### Crystals of space group Pmn2_1 that contain silicon: densities of states near the Fermi level

The densities of states near the Fermi level of 10 crystals of space group Pmn2_1 that contain silicon follow. They were calculated with SIESTA, using PBEsol. The geometries come from an earlier relaxation with PBE. Unlike the other columns, the mean atomic mass follows from the formula.

| crystal | DOS within 0.2 eV of the Fermi level (states/eV per atom) | mean atomic mass (u) |
|---|---|---|
| Ti2SiC | 0.39 | 33.96 |
| CoNiSi2 | 0.36 | 43.45 |
| ZrTiSi2 | 0.31 | 48.82 |
| TiPdSi2 | 0.43 | 52.61 |
| Ni2SiGe | 0.28 | 54.53 |
| HfNiSi2 | 0.28 | 73.34 |
| TaNiSi2 | 0.53 | 73.95 |
| Pd2SiGe | 0.27 | 78.39 |
| PdPtSiGe | 0.27 | 100.55 |
| Pt2SiGe | 0.24 | 122.72 |

- As a rule, the density of states near the Fermi level is lower where the mean atomic mass is higher. The rule is not strict.
- Compare TaNiSi2 and ZrTiSi2. The mean atomic mass of TaNiSi2 is higher: 73.95 u against 48.82 u. But its density of states near the Fermi level is higher: 0.53 states/eV per atom against 0.31 states/eV per atom.
- The density of states near the Fermi level is highest for TaNiSi2, 0.53 states/eV per atom, and lowest for Pt2SiGe, 0.24 states/eV per atom.
- Split the table. The 4 crystals that contain germanium average 0.27 states/eV per atom in density of states near the Fermi level. The others average 0.38 states/eV per atom.
- One element moves down its group in the series Ni2SiGe 0.28 states/eV per atom, Pd2SiGe 0.27 states/eV per atom, Pt2SiGe 0.24 states/eV per atom. The density of states near the Fermi level decreases at every step.